Computed values of mean nearest-neighbour distance, lattice parameter b and density for crystals of space group Pmm2 that contain iridium

Listed here are 7 crystals of space group Pmm2 that contain iridium together with their mean nearest-neighbour distance, lattice parameter b and density, each value having been calculated at the PET-MAD-S 1.6 level in UPET 0.3.1.

<table>
<tr><th>crystal</th><th>mean nearest-neighbour distance (Å)</th><th>b (Å)</th><th>density (g/cm³)</th></tr>
<tr><td>IrRu3</td><td>2.66</td><td>4.3057</td><td>14.998</td></tr>
<tr><td>Pt3IrMo4</td><td>2.74</td><td>4.4575</td><td>16.048</td></tr>
<tr><td>Ta5NbPtIr</td><td>2.63</td><td>5.1569</td><td>16.999</td></tr>
<tr><td>TiIr2W</td><td>2.70</td><td>4.4890</td><td>17.061</td></tr>
<tr><td>VPtIrRe</td><td>2.68</td><td>4.3511</td><td>18.339</td></tr>
<tr><td>Ir2RuW</td><td>2.70</td><td>4.3652</td><td>19.264</td></tr>
<tr><td>PtIrW2</td><td>2.74</td><td>4.4565</td><td>20.772</td></tr>
</table>

The mean nearest-neighbour distance and the lattice parameter b show no evident connection across these crystals.